Below are the maximum zone-centre phonon frequency without LO shift, elastic constant C13, elastic constant C33 and elastic constant C11 of 14 crystals that contain carbon, all calculated in UPET 0.3.1 at the PET-OMat-S level.

```
crystal	max. phonon at Γ, no LO shift (cm⁻¹)	C13 (GPa)	C33 (GPa)	C11 (GPa)
LiFeC2O6 (R32)	1388	17.91	121.4	129.5
HfSi5SnC5 (P3m1)	957	28.17	458.6	318.6
Ti5VC4 (P-3m1)	666	48.79	328.6	351.3
Ti4ZnSnC2 (P-6m2)	622	61.12	203.8	252.3
Si8PbC (R3m)	730	62.63	100.8	112.1
Zr4In2CN (P-3m1)	571	62.70	209.2	211.0
YZn3C2 (P6/mmm)	341	64.16	264.5	158.5
Hf3Ti3Al2C4 (P-3m1)	631	71.70	297.7	317.2
TaSi5SnC5 (P3)	758	75.87	393.6	285.1
Mg2MnNi4RhC2 (I4/mmm)	777	87.29	387.5	255.5
VGaC2 (P6_3mc)	838	92.94	258.7	244.8
ScWC2 (P6_3/mmc)	692	135.84	392.3	479.0
TaSiC (P3_212)	508	148.56	368.4	121.9
Ta3Nb5C8 (P3m1)	658	157.95	595.5	432.9
```

Crystals with a higher elastic constant C11 mostly have a higher elastic constant C33 as well. Compare Ti4ZnSnC2 and TaSiC: the elastic constant C11 is 252.3 GPa against 121.9 GPa, so higher for Ti4ZnSnC2, but the elastic constant C33 of Ti4ZnSnC2, 203.8 GPa, is lower than the 368.4 GPa of TaSiC. Ti5VC4 and TaSi5SnC5 form one more exception, as Ti5VC4 has the higher elastic constant C11 of the two (351.3 GPa and 285.1 GPa) but a lower elastic constant C33 (328.6 GPa and 393.6 GPa). At the extremes of elastic constant C11 stand ScWC2 with 479.0 GPa and Si8PbC with 112.1 GPa.